## Computed minimum direct gap and effective hole mass of crystals that contain germanium

We calculated the minimum direct gap and effective hole mass of 6 crystals that contain germanium with PBEsol, using VASP 6.6.1, and collected the results in the table below. All calculations start from structures relaxed with r2SCAN. We list the mean atomic mass for reference. It is taken from the formula rather than computed.

```
crystal            minimum direct gap (eV)  hole mass (mₑ)  mean atomic mass (u)
Ge2SnTe2Se (P3m1)                    0.535           0.234                 99.69
Ti2ZnGeO6 (R3)                       1.792           6.685                 32.97
SiGe2SnO8 (Imm2)                     1.843           1.300                 35.00
HfGeO4 (Cmmm)                        1.598           1.643                 52.52
HfSi2GeO8 (P3m1)                     4.150           1.737                 36.27
Zn2Ge2AsP3 (C2)                      1.052           0.169                 55.48
```

As a rule of thumb for this table, the larger the effective hole mass, the lower the mean atomic mass, although the trend is not strict. One exception is Ge2SnTe2Se compared with Zn2Ge2AsP3: Ge2SnTe2Se has the larger effective hole mass of the two (0.234 mₑ against 0.169 mₑ), yet its mean atomic mass is higher (99.69 u against 55.48 u). For the effective hole mass, the range runs from 0.169 mₑ for Zn2Ge2AsP3 up to 6.685 mₑ for Ti2ZnGeO6.